# Table of surface energy and mean nearest-neighbour distance for films with (11-20) faces that contain sulfur

The surface energy and mean nearest-neighbour distance below were calculated for 6 films with (11-20) faces that contain sulfur with PET-OMAD-S, using UPET.

```
crystal           crystal structure    film  surface energy (J/m²)  mean nearest-neighbour distance (Å)
SnPbSeS(11-20)                 P3m1   8.2 Å                  0.306                                2.694
Cd2SeS(11-20)                  P3m1   4.2 Å                  0.301                                2.481
MgS2(11-20)                    R-3m   9.8 Å                  0.649                                2.228
Al2CS(11-20)                   R-3m   4.8 Å                  1.720                                2.032
CdS(11-20)                 wurtzite  10.3 Å                  0.387                                2.481
MgZn3HgS5(11-20)                R3m   3.9 Å                  0.340                                2.270
```

Al2CS(11-20) has the highest surface energy in the table, 1.720 J/m², and Cd2SeS(11-20) the lowest surface energy, 0.301 J/m². Surface energy and mean nearest-neighbour distance mostly run opposite: a higher surface energy usually comes with a smaller mean nearest-neighbour distance. Compare SnPbSeS(11-20) and Cd2SeS(11-20): the surface energy of SnPbSeS(11-20) is higher (0.306 J/m² against 0.301 J/m²), but its mean nearest-neighbour distance is larger (2.694 Å against 2.481 Å).